A table of mean nearest-neighbour distance, ionisation energy, surface energy and band gap for films with (010) faces

The table below lists the mean nearest-neighbour distance, ionisation energy, surface energy and band gap of 6 films with (010) faces, all calculated with r2SCAN in VASP.

\begin{tabular}{lrrrrrr}
\hline
crystal & crystal structure & film & mean nearest-neighbour distance (Å) & ionisation energy (eV) & surface energy (J/m²) & band gap (eV) \\
\hline
AlGa2Sb2As(010) & Imm2 & 8.6 Å & 2.5476 & 4.9 & 0.6 & 0.9 \\
TiTaAl2C4(010) & C2/m & 6.2 Å & 2.0533 & 5.0 & 2.7 & 0.2 \\
InAlN2(010) & Cm & 6.6 Å & 1.9004 & 5.5 & 1.8 & 1.5 \\
Al5SbAs3P(010) & Cm & 4.1 Å & 2.3742 & 5.9 & 0.7 & 2.3 \\
AlGa2As2P(010) & Cm & 7.9 Å & 2.3691 & 5.5 & 0.8 & 1.4 \\
Ga2InAsP2(010) & Cm & 4.0 Å & 2.3472 & 5.6 & 0.6 & 2.1 \\
\hline
\end{tabular}

Al5SbAs3P(010) stands out with the largest band gap, 2.3 eV, whereas the smallest value, 0.2 eV, is found for TiTaAl2C4(010). There is a general tendency for the band gap to be larger where the ionisation energy is higher. TiTaAl2C4(010) and AlGa2Sb2As(010) go against this tendency: with an ionisation energy of 5.0 eV, TiTaAl2C4(010) exceeds AlGa2Sb2As(010) (4.9 eV) in this respect, yet its band gap, 0.2 eV, is smaller than that of AlGa2Sb2As(010), 0.9 eV. Taken as a group, the 3 crystals that contain phosphorus average 1.9 eV in band gap, against 0.9 eV for all other entries.